The table below lists the formation energy and minimum optical phonon frequency of 10 crystals that contain chlorine, calculated with PET-OMat-S in UPET.

| crystal | formation energy (eV/atom) | min. optical phonon at Γ (cm⁻¹) |
|---|---|---|
| Cu6HS2Cl (C2) | -0.13 | 41 |
| Ag3AuCl4 (P-43m) | -0.44 | -35 |
| CuCl (wurtzite) | -0.52 | 34 |
| Na2H2NCl (Pm) | -0.58 | -2478 |
| Li2SbH2Cl (Pm) | -0.59 | -1212 |
| Mg2PCl (P-6m2) | -1.00 | 97 |
| NaZnHCl2 (Pmmm) | -1.04 | -45 |
| K3Co2Cl7 (I4/mmm) | -1.40 | 41 |
| Ca2SbCl (P3m1) | -1.54 | 62 |
| Na3Li2Cl5 (C2/m) | -1.94 | -56 |

No consistent pattern links the minimum optical phonon frequency to the formation energy among these crystals.

Some frequencies in the table are listed with a negative sign. These are imaginary frequencies, and their presence means that the structure is not stable as given.